**Volume per atom and density of crystals that contain indium: calculated values**

Calculations with PBE+D4 in VASP gave the volume per atom and density shown below for 13 crystals that contain indium. The mean atomic mass is not a calculated result. It follows from the chemical formula.

```json
[
  {"crystal": "AlGaIn2S6 (P-6m2)", "volume per atom (Å³)": 20.7, "density (g/cm³)": 4.2, "mean atomic mass (u)": 51.9},
  {"crystal": "In2AsP (P3m1)", "volume per atom (Å³)": 27.0, "density (g/cm³)": 5.2, "mean atomic mass (u)": 83.9},
  {"crystal": "GaIn3As2P2 (Fmm2)", "volume per atom (Å³)": 25.5, "density (g/cm³)": 5.1, "mean atomic mass (u)": 78.2},
  {"crystal": "InCu2Ag (P4/mmm)", "volume per atom (Å³)": 15.2, "density (g/cm³)": 9.5, "mean atomic mass (u)": 87.4},
  {"crystal": "Al5InN6 (P-3m1)", "volume per atom (Å³)": 8.9, "density (g/cm³)": 5.2, "mean atomic mass (u)": 27.8},
  {"crystal": "InBP2 (P-4m2)", "volume per atom (Å³)": 17.5, "density (g/cm³)": 4.4, "mean atomic mass (u)": 46.9},
  {"crystal": "AlIn2N3 (Cmc2_1)", "volume per atom (Å³)": 13.7, "density (g/cm³)": 6.0, "mean atomic mass (u)": 49.8},
  {"crystal": "InSb (zinc blende)", "volume per atom (Å³)": 35.0, "density (g/cm³)": 5.6, "mean atomic mass (u)": 118.3},
  {"crystal": "AlInSbAs (Pmm2)", "volume per atom (Å³)": 28.5, "density (g/cm³)": 4.9, "mean atomic mass (u)": 84.6},
  {"crystal": "CaIn2Si2 (P4mm)", "volume per atom (Å³)": 27.2, "density (g/cm³)": 4.0, "mean atomic mass (u)": 65.2},
  {"crystal": "Al3InP4 (P-43m)", "volume per atom (Å³)": 21.4, "density (g/cm³)": 3.1, "mean atomic mass (u)": 40.0},
  {"crystal": "GaInS2 (R3m)", "volume per atom (Å³)": 23.5, "density (g/cm³)": 4.4, "mean atomic mass (u)": 62.2},
  {"crystal": "GaIn2As3 (Imm2)", "volume per atom (Å³)": 26.5, "density (g/cm³)": 5.5, "mean atomic mass (u)": 87.4}
]
```

Of all entries, InSb has the largest volume per atom (35.0 Å³). The smallest belongs to Al5InN6 (8.9 Å³). As a rule, the volume per atom is larger for the crystals whose mean atomic mass is higher.

Compare InCu2Ag and CaIn2Si2. The mean atomic mass is 87.4 u for InCu2Ag and 65.2 u for CaIn2Si2, and the volume per atom is 15.2 Å³ for InCu2Ag and 27.2 Å³ for CaIn2Si2. The crystal with the higher mean atomic mass thus has the smaller volume per atom, against the tendency. The 4 crystals that contain arsenic have a mean volume per atom of 26.9 Å³. The others average 20.3 Å³.